Below we give the band gaps for 9 crystals of space group I-4m2, as calculated with WC in FLEUR MaX-R8.1. All calculations use structures that we first relax with r2SCAN. We derive the mean atomic mass from each formula, independently of the calculations.

\begin{tabular}{lrr}
\hline
crystal & band gap (eV) & mean atomic mass (u) \\
\hline
AlIn4Sb5 & 0.00 & 109.51 \\
In3SbP2 & 0.00 & 88.03 \\
TaAl2Ru & 0.00 & 84.00 \\
Zn5TeSe4 & 0.89 & 77.04 \\
Ga3As2P & 0.76 & 65.00 \\
Zn5SeS4 & 1.72 & 53.41 \\
YSc2InN4 & 0.72 & 43.71 \\
MgZn2O3 & 1.39 & 33.84 \\
Ga3B2N5 & 2.88 & 30.08 \\
\hline
\end{tabular}

The 3 crystals that contain indium have a mean band gap of 0.24 eV, and the remaining ones a mean band gap of 1.27 eV. The band gap and the mean atomic mass run in opposite directions: where the band gap is larger, the mean atomic mass is usually lower. Compared with YSc2InN4, Zn5TeSe4 has a larger band gap (0.89 eV against 0.72 eV), yet a higher mean atomic mass (77.04 u against 43.71 u), contrary to the trend.